The table below lists the minimum direct gap and effective hole mass of 11 crystals of three elements, all calculated with LDA in Elk. The structures themselves come from an earlier relaxation with PBE, not from the method used for the properties.

```
crystal     structure  minimum direct gap (eV)  hole mass (mₑ)
GaB3P4          P-43m                      0.4            0.24
Al3As2P          P3m1                      1.8            0.25
HfPtGe   half-Heusler                      0.9            0.29
ZrPtGe   half-Heusler                      1.6            0.36
GeSiC2          P-4m2                      1.8            0.41
CdPbSe2          R-3m                      0.6            0.44
Ca3PF3          Pm-3m                      2.1            0.48
Na3I2Cl         P-3m1                      3.0            0.80
TaFeSb   half-Heusler                      1.4            0.95
ScNbO4          P-4m2                      2.1            1.41
BaSr3F8         Pm-3m                      6.3            2.86
```

At one end of the range is BaSr3F8, whose effective hole mass is largest in the table at 2.86 mₑ, and at the other end is GaB3P4, whose effective hole mass is smallest, at 0.24 mₑ. A larger minimum direct gap and a larger effective hole mass tend to go together in these crystals, even if not every crystal fits the pattern. Look at Al3As2P and CdPbSe2 to see that the rule is not strict: Al3As2P has a larger minimum direct gap (1.8 eV against 0.6 eV), but a smaller effective hole mass (0.25 mₑ against 0.44 mₑ).